**Summary of volume per atom and density across crystals that contain tellurium**

For 9 crystals that contain tellurium, the table lists volume per atom and density. These are calculated values, obtained with PBEsol+D3(BJ) in SIESTA 5.4.2.

<table>
<tr><th>crystal</th><th>structure</th><th>volume per atom (Å³)</th><th>density (g/cm³)</th></tr>
<tr><td>Ca4TeSe3</td><td>Pm-3m</td><td>25.9</td><td>4.21</td></tr>
<tr><td>MgTe</td><td>rock salt</td><td>25.0</td><td>5.04</td></tr>
<tr><td>Ga2TeSe</td><td>P-3m1</td><td>26.1</td><td>5.50</td></tr>
<tr><td>Cd2TeS</td><td>P6_3mc</td><td>28.4</td><td>5.62</td></tr>
<tr><td>GaInTe2</td><td>R3m</td><td>30.8</td><td>5.93</td></tr>
<tr><td>GaAgHg2Te4</td><td>I-42m</td><td>31.5</td><td>7.17</td></tr>
<tr><td>BiSbTe2Se</td><td>R3m</td><td>29.8</td><td>7.42</td></tr>
<tr><td>BiSbTe3</td><td>R3m</td><td>31.6</td><td>7.49</td></tr>
<tr><td>Bi4AsTe2Se2Br</td><td>Cm</td><td>29.4</td><td>7.94</td></tr>
</table>

On the whole, crystals with a larger volume per atom also have a higher density, though not without exceptions. Take GaAgHg2Te4 and Bi4AsTe2Se2Br, which do not fit: the volume per atom of GaAgHg2Te4 is larger (31.5 Å³, against 29.4 Å³ for Bi4AsTe2Se2Br), whilst its density is lower (7.17 g/cm³, against 7.94 g/cm³). For reference, the density is simply the average atomic mass over the volume per atom. If you take the mass in u and the volume in Å³, a factor of 1.6605 converts the result to g/cm³. The mean volume per atom is 30.3 Å³ for the 3 crystals that contain bismuth and 27.9 Å³ for all the others.